The following table holds calculated values of the mean nearest-neighbour distance, minimum direct gap and electron affinity for 11 films with (100) faces that contain oxygen. The calculations were done with PBE in CP2K 2026.2.

```
crystal         crystal structure                     film  mean nearest-neighbour distance (Å)  minimum direct gap (eV)  electron affinity (eV)
SnO2(100)                  rutile                    9.7 Å                                2.075                    1.087                     7.0
NbGaO4(100)                  Cmmm                   13.1 Å                                1.893                    1.407                     6.2
TiO2(100)                  rutile                    9.3 Å                                1.854                    2.386                     5.3
NbNO(100)                  I4_1md                    5.9 Å                                1.945                    1.224                     5.1
TaSi2BiO8(100)              I-4m2                    3.4 Å                                1.721                    1.917                     4.9
SiGeN2O(100)                    –   10 Å, N at the surface                                1.690                    3.042                     4.0
ZrO2(100)                       –    7 Å, O at the surface                                2.030                    3.658                     3.9
ZrSiO4(100)                 I-4m2                    9.3 Å                                1.827                    2.974                     2.8
Al2O3(100)                      –  12 Å, Al at the surface                                1.798                    4.485                     2.5
LaTaO4(100)                 I-4m2                    4.0 Å                                1.972                    4.409                     2.5
HfO2(100)                P4_2/nmc                    7.1 Å                                2.001                    3.990                     2.1
```

The electron affinity ranges from 2.1 eV for HfO2(100) to 7.0 eV for SnO2(100). Where the electron affinity is larger, the minimum direct gap is mostly smaller. An exception is seen with Al2O3(100) and HfO2(100): Al2O3(100) has the larger electron affinity (2.5 eV against 2.1 eV), yet its minimum direct gap (4.485 eV) is larger than that of HfO2(100) (3.990 eV).